Calculations with PBEsol in VASP provide the maximum atomic spin moment and density of states near the Fermi level of the 15 crystals that contain lanthanum shown in the table below. These calculations start from structures that had already been relaxed with PBE. The column of mean atomic mass is obtained from the formula of each crystal rather than from the calculations.

| crystal | max. spin moment of an atom (μB) | DOS within 0.2 eV of the Fermi level (states/eV per atom) | mean atomic mass (u) |
|---|---|---|---|
| LaCeAl2Si2 (Imm2) | 0.8 | 1.4 | 64.9 |
| LaCoO3 (Imma) | 1.2 | 0.8 | 49.2 |
| LaFeSO2 (P4/mmm) | 2.8 | 0.6 | 51.8 |
| KLaCr2O6 (P4/mmm) | 1.9 | 0.5 | 37.8 |
| LaTiO3 (R-3) | 0.7 | 0.5 | 47.0 |
| La2MnCoO6 (Fm-3m) | 2.9 | 0.5 | 48.8 |
| LaYFe2O6 (P4/mmm) | 2.6 | 0.5 | 43.5 |
| La2TiVO6 (P4/mmm) | 1.3 | 0.5 | 47.3 |
| LaCrSO2 (P4/mmm) | 2.6 | 0.4 | 51.0 |
| LaCrPO (P4/nmm) | 2.1 | 0.3 | 59.5 |
| LaV2AgO6 (P4/mmm) | 0.8 | 0.3 | 44.5 |
| La2TiFeO6 (P4/mmm) | 2.9 | 0.3 | 47.8 |
| La2MoN2O2 (P-6m2) | 0.9 | 0.3 | 62.0 |
| La2MnFeO6 (Fm-3m) | 3.4 | 0.3 | 48.5 |
| LaTiAl2O6 (P4/mmm) | 1.0 | 0.2 | 33.7 |

La2MnFeO6 stands at the upper end of the range, with a maximum atomic spin moment of 3.4 μB, and LaTiO3 at the lower end, with 0.7 μB. No clear relation between the maximum atomic spin moment and the density of states near the Fermi level is evident in this table.